The table lists the effective hole mass and effective electron mass of 6 crystals that contain zinc, calculated with PBE+D3(BJ) in Quantum ESPRESSO. Relaxation of the structures was done earlier with PBEsol, not with the method used here.

```
crystal    structure  hole mass (mₑ)  electron mass (mₑ)
Mg3Zn2O5      I4/mmm             0.9                0.28
MgZn3O4           Cm             0.7                0.22
ZnSiN2           R3m             0.6                0.23
Zn8Se3S5        P3m1             0.4                0.15
Zn3CdSeS3       P3m1             0.3                0.15
ZnCdTe2         P3m1             0.2                0.08
```

Mg3Zn2O5 tops the table in effective electron mass with 0.28 mₑ, while ZnCdTe2 is at the bottom with 0.08 mₑ. On the whole, the effective hole mass is larger where the effective electron mass is larger. Not all crystals follow this. ZnSiN2 has a larger effective electron mass than MgZn3O4 (0.23 mₑ against 0.22 mₑ) but a smaller effective hole mass (0.6 mₑ against 0.7 mₑ).